**Computed volume per atom and maximum atomic spin moment across crystals that contain cobalt**

Calculations with revPBE in SIESTA give the volume per atom and maximum atomic spin moment shown here. The set holds 9 crystals that contain cobalt.

| crystal | structure | volume per atom (Å³) | max. spin moment of an atom (μB) |
|---|---|---|---|
| Co2Cu | P4/mmm | 14.05 | 1.8 |
| BaCo2SbAsO8 | R3 | 14.78 | 2.6 |
| VCo4Mo | C2/m | 12.11 | 1.1 |
| Co3Rh | P-6m2 | 12.19 | 1.8 |
| CoNiPBr | P3m1 | 18.70 | 2.0 |
| Co4Si3Ge | Pm | 12.30 | 0.4 |
| CoNiSi | P6_3/mmc | 10.98 | 0.4 |
| CoNiPCl | P3m1 | 16.46 | 1.9 |
| CoCu2 | P-3m1 | 11.91 | 1.7 |

As a rule, a larger maximum atomic spin moment goes with a larger volume per atom. Some crystals may not follow it. Not every crystal fits. CoCu2 has a larger maximum atomic spin moment than Co4Si3Ge (1.7 μB against 0.4 μB), but a smaller volume per atom (11.91 Å³ against 12.30 Å³).